Here we turn to 15 crystals of space group Fmm2. Their maximum atomic spin moment, volume per atom and band gap on the k-point mesh, as listed in the table, come from calculations with PBE+U performed in VASP. Gaps under 0.1 eV are given as zero.

```
crystal	max. spin moment of an atom (μB)	volume per atom (Å³)	gap on the k-point mesh (eV)
Ca2Ta3Ni2O10	0.97	12.6	0.0
Sr4Mn2TlO9	3.54	14.0	0.0
Co6Cu4SO12	2.81	13.8	0.0
EuGa3Ni10	6.69	13.3	0.0
Ca4Mn6O13	3.69	14.7	0.5
Ca4Fe6ReO16	4.21	17.5	0.7
Sr4Co6SO16	2.94	16.1	1.2
Sr4Co6O13	2.95	17.2	1.2
Ba4V6MoO16	1.83	20.4	1.4
Ba4Cr2Co2O9	2.90	15.3	2.1
Sr4Fe6SeO16	4.21	17.5	2.8
Mg4Fe6O13	4.20	14.1	2.9
Sr4Fe6O13	4.21	18.4	3.0
Ca4Fe6O13	4.21	16.7	3.1
K3VO3F2	0.00	18.3	3.7
```

The table shows a general tendency for the volume per atom to rise with the band gap on the k-point mesh, even if individual crystals depart from it. A comparison of Mg4Fe6O13 with Ca4Fe6ReO16 runs the other way. With 2.9 eV against 0.7 eV, the band gap on the k-point mesh of Mg4Fe6O13 is larger, while its volume per atom, 14.1 Å³ against 17.5 Å³, is smaller. A further exception is provided by Ca4Fe6O13 and Ba4V6MoO16. Although Ca4Fe6O13 has the larger band gap on the k-point mesh (3.1 eV against 1.4 eV), its volume per atom is smaller than that of Ba4V6MoO16 (16.7 Å³ against 20.4 Å³). A clear trend appears in Mg4Fe6O13 14.1 Å³, Ca4Fe6O13 16.7 Å³, Sr4Fe6O13 18.4 Å³: with each step down the group, the volume per atom increases.